### Results for crystals of space group R-3m: density and volume per atom

For this report I calculated the density and volume per atom of 17 crystals of space group R-3m with PBEsol, using the unnamed code, and the results are collected in the table. The column with the mean atomic mass only depends on the formula, so it is not a calculated result.

| crystal | density (g/cm³) | mean atomic mass (u) | volume per atom (Å³) |
|---|---|---|---|
| LiHF2 | 2.2 | 11.5 | 8.5 |
| Co | 9.5 | 58.9 | 10.4 |
| Ni3Si | 7.9 | 51.0 | 10.7 |
| NiO2 | 4.6 | 30.2 | 11.0 |
| AlNi3 | 7.3 | 50.8 | 11.5 |
| Mo | 10.2 | 96.0 | 15.6 |
| In2Ni3Se2 | 8.1 | 80.5 | 16.6 |
| Ti | 4.8 | 47.9 | 16.6 |
| AgAu | 15.1 | 152.4 | 16.8 |
| Sn2Rh3S2 | 8.3 | 87.2 | 17.4 |
| AgCl | 6.4 | 71.7 | 18.5 |
| Mg2PCl | 2.4 | 28.8 | 19.9 |
| LuAgSe2 | 8.2 | 110.2 | 22.3 |
| Sc | 3.2 | 45.0 | 23.6 |
| Tl | 11.9 | 204.4 | 28.5 |
| InSb3 | 7.0 | 120.0 | 28.6 |
| Cs2IBr | 3.9 | 118.2 | 50.9 |

In general I found that a higher density goes together with a higher mean atomic mass, but not in every case. I noticed at least one case that does not fit. With 9.5 g/cm³, the density of Co is higher than the 7.0 g/cm³ of InSb3, but the mean atomic mass of Co is lower, at 58.9 u against 120.0 u. Density is the mean atomic mass divided by the volume per atom. For InSb3 the volume per atom is 28.6 Å³, and for Co it is 10.4 Å³. This is why InSb3 is less dense than Co, even though its atoms are heavier. Ni3Si and Cs2IBr also do not follow the pattern. With 7.9 g/cm³, Ni3Si has the higher density of the two (Cs2IBr has 3.9 g/cm³), but its mean atomic mass is lower: 51.0 u for Ni3Si and 118.2 u for Cs2IBr. At first it seemed odd to me that Cs2IBr is less dense than Ni3Si while having heavier atoms. The explanation is that the volume per atom is 50.9 Å³ in Cs2IBr against 10.7 Å³ in Ni3Si, and density is mean atomic mass divided by volume per atom. I found the highest density for AgAu, at 15.1 g/cm³, while the lowest belongs to LiHF2, at 2.2 g/cm³. Averaged over the 3 crystals that contain silver, the density is 9.9 g/cm³. For the remaining crystals the average is 6.5 g/cm³.